# Table of films with (10-10) faces that contain tin with their mean nearest-neighbour distance and work function

Below you'll find mean nearest-neighbour distance and work function for 11 films with (10-10) faces that contain tin. These are calculated values (PBE, run in the unnamed plane-wave code).

| crystal | crystal structure | film | mean nearest-neighbour distance (Å) | work function (eV) |
|---|---|---|---|---|
| Ba4CdHgSn2(10-10) | R-3m | 3.5 Å | 3.3668 | 2.6 |
| Au3PdSn2(10-10) | – | 12 Å, Pd at the surface | 2.7614 | 4.6 |
| CdAu3Sn2(10-10) | – | 12 Å, Cd at the surface | 2.8226 | 4.0 |
| PtSn3Te8(10-10) | P-3m1 | 7.4 Å | 2.8460 | 4.8 |
| AuSn(10-10) | NiAs type | 11.5 Å | 2.8415 | 4.2 |
| CuAu5Sn6(10-10) | P-3m1 | 3.8 Å | 2.7344 | 4.4 |
| InSn(10-10) | NiAs type | 8.0 Å | 3.0685 | 4.1 |
| La2Sn(10-10) | P6_3/mmc | 19.7 Å | 3.1847 | 3.2 |
| SnPb2Te2Se(10-10) | P-3m1 | 3.9 Å | 2.9382 | 4.0 |
| CuPd3Sn4(10-10) | P-3m1 | 10.7 Å | 2.7066 | 4.2 |
| SiSnC2(10-10) | P6_3mc | 14.5 Å | 1.9445 | 5.0 |

The largest mean nearest-neighbour distance here belongs to Ba4CdHgSn2(10-10), at 3.3668 Å. The smallest mean nearest-neighbour distance belongs to SiSnC2(10-10), at 1.9445 Å. Going up in mean nearest-neighbour distance, the work function mostly goes down: a larger mean nearest-neighbour distance tends to come with a smaller work function. PtSn3Te8(10-10) doesn't fit that tendency. Its mean nearest-neighbour distance is larger than that of CuPd3Sn4(10-10) (2.8460 Å against 2.7066 Å), yet its work function is larger (4.8 eV against 4.2 eV).